### Crystals of 5 elements: calculated density, formation energy and volume per atom

For 15 crystals of 5 elements we calculated the density, formation energy and volume per atom with PBEsol, using VASP, and the results are collected in the table below. The mean atomic mass needs no calculation, as it follows from the formula alone.

| crystal | density (g/cm³) | formation energy (eV/atom) | volume per atom (Å³) | mean atomic mass (u) |
|---|---|---|---|---|
| Ga4In4BiSb3As4 (R3m) | 5.812 | −0.128 | 28.79 | 100.8 |
| Mg3Zn3TeSe3S2 (Pm) | 4.024 | −0.904 | 23.99 | 58.1 |
| CaAlInTe2S2 (C2) | 3.964 | −0.909 | 29.99 | 71.6 |
| Mg5Cd6HgTe6S6 (P31m) | 4.707 | −0.646 | 28.73 | 81.4 |
| NaCdCO3F (P-6m2) | 3.866 | −1.715 | 13.16 | 30.6 |
| Al8CoNiRh2Ru4 (Cmmm) | 7.653 | −0.772 | 12.80 | 59.0 |
| YZr3HfAlN2 (P3m1) | 7.105 | −1.058 | 17.41 | 74.5 |
| CdCu2SnSe2S2 (P1) | 5.389 | −0.373 | 22.35 | 72.5 |
| Zr6SnPbO8F12 (F-43m) | 6.328 | −3.405 | 11.52 | 43.9 |
| CaZrTiPbO6 (P4mm) | 6.146 | −2.874 | 13.03 | 48.2 |
| Sc6Al3GaB2N12 (P31m) | 3.663 | −1.258 | 11.52 | 25.4 |
| AlGaIn2As2P2 (Pmm2) | 4.656 | −0.293 | 23.99 | 67.3 |
| Ca2Fe2S2OF2 (I4/mmm) | 4.118 | −2.057 | 13.89 | 34.4 |
| NaY3TeSeS3 (P-6) | 2.926 | −1.332 | 37.36 | 65.8 |
| Sc6Al4GaInN12 (P-1) | 4.939 | −1.421 | 10.23 | 30.4 |

There is a general tendency for the mean atomic mass to be higher where the formation energy is higher. A counterexample is Sc6Al3GaB2N12, whose formation energy (−1.258 eV/atom) is higher than that of CaZrTiPbO6 (−2.874 eV/atom) but whose mean atomic mass (25.4 u) is lower than the value for CaZrTiPbO6 (48.2 u). Al8CoNiRh2Ru4 likewise breaks the pattern when set beside YZr3HfAlN2. With −0.772 eV/atom, its formation energy is higher than the −1.058 eV/atom of YZr3HfAlN2, but its mean atomic mass (59.0 u) is lower than that of YZr3HfAlN2 (74.5 u). The mean formation energy is −2.513 eV/atom among the 4 crystals that contain oxygen and −0.827 eV/atom among those that do not.